**Table of work function and density of states near the Fermi level for films that contain platinum**

These are my LDA results from SIESTA 5.4.2 for 11 films that contain platinum, listing the work function and density of states near the Fermi level of each. I took the crystal structures from an earlier relaxation with PBEsol and did not relax them again.

\begin{tabular}{lrrrr}
\hline
crystal & crystal structure & film & work function (eV) & DOS within 0.2 eV of the Fermi level (states/eV per atom) \\
\hline
PdPt(101) & P4/mmm & 13.5 Å & 5.813 & 1.96 \\
CoNi2Pt3(110) & P4/mmm & 3.8 Å & 5.589 & 1.61 \\
CoPt(11-20) & R-3m & 5.3 Å & 5.071 & 1.36 \\
Co4Pd2Pt(100) & – & 10 Å, Pt at the surface & 5.257 & 1.13 \\
CoPtSiGe(100) & P2\_1 & 4.8 Å & 4.993 & 0.77 \\
NiPtSi(110) & half-Heusler & 7.7 Å & 5.154 & 0.53 \\
PtTeS(11-20) & P3m1 & 9.6 Å & 5.239 & 0.43 \\
PtSi(010) & Pnma & 7.2 Å & 4.993 & 0.38 \\
Pt2SiGe(010) & P2\_1/m & 7.3 Å & 4.874 & 0.38 \\
AlPt(110) & P4/mmm & 9.0 Å & 4.954 & 0.32 \\
CoPtSi2(010) & Pmc2\_1 & 11.8 Å & 4.770 & 0.31 \\
\hline
\end{tabular}

I see a tendency for a higher density of states near the Fermi level to come with a larger work function, with a few entries that don't follow it. It doesn't hold for every pair. For CoPt(11-20) I get a density of states near the Fermi level of 1.36 states/eV per atom and a work function of 5.071 eV, for PtTeS(11-20) a density of states near the Fermi level of 0.43 states/eV per atom and a work function of 5.239 eV, so CoPt(11-20) has the higher density of states near the Fermi level but its work function is smaller. I get a mean density of states near the Fermi level of 0.47 states/eV per atom for the 5 crystals that contain silicon and 1.14 states/eV per atom for all others.